I ran PBE+D3(BJ) calculations in VASP 6.6.1 for 12 crystals that contain nitrogen, and the table collects the resulting mean nearest-neighbour distance, density and formation energy.

| crystal | structure | mean nearest-neighbour distance (Å) | density (g/cm³) | formation energy (eV/atom) |
|---|---|---|---|---|
| InN | WC type | 2.3711 | 8.084 | 0.5324 |
| NbSbN2Cl2 | R3m | 2.3163 | 5.005 | -0.6464 |
| VBrN | P-3m1 | 2.2126 | 5.194 | -0.2976 |
| AlB2AsN4 | P3m1 | 1.7075 | 3.800 | -0.2756 |
| TiN | I4/mmm | 2.0533 | 4.634 | -1.4809 |
| ZnIn6GeN8 | P3m1 | 2.0253 | 6.648 | -0.0100 |
| InB5PN5 | Cm | 1.5489 | 2.986 | -0.8286 |
| TaBrN | P3m1 | 2.2708 | 8.879 | -0.5127 |
| Ti2BrN2Cl | R3m | 2.2266 | 4.324 | -1.5506 |
| InBPN | P-6m2 | 1.9703 | 4.162 | 0.4000 |
| InB7N8 | Imm2 | 1.5032 | 3.106 | -0.4961 |
| Cs2Zn3SN2 | P6/mmm | 2.4399 | 3.718 | -0.1067 |

Of all the crystals in the table, InN has the highest formation energy, 0.5324 eV/atom. The lowest formation energy, -1.5506 eV/atom, belongs to Ti2BrN2Cl. In this table I find no clear connection between the density and the formation energy. Averaging the formation energy gives -0.0805 eV/atom for the 5 crystals that contain indium and -0.6958 eV/atom for all the others.

Keep in mind that calculations of this sort leave open whether all of these crystals can be made, and some exist only on paper.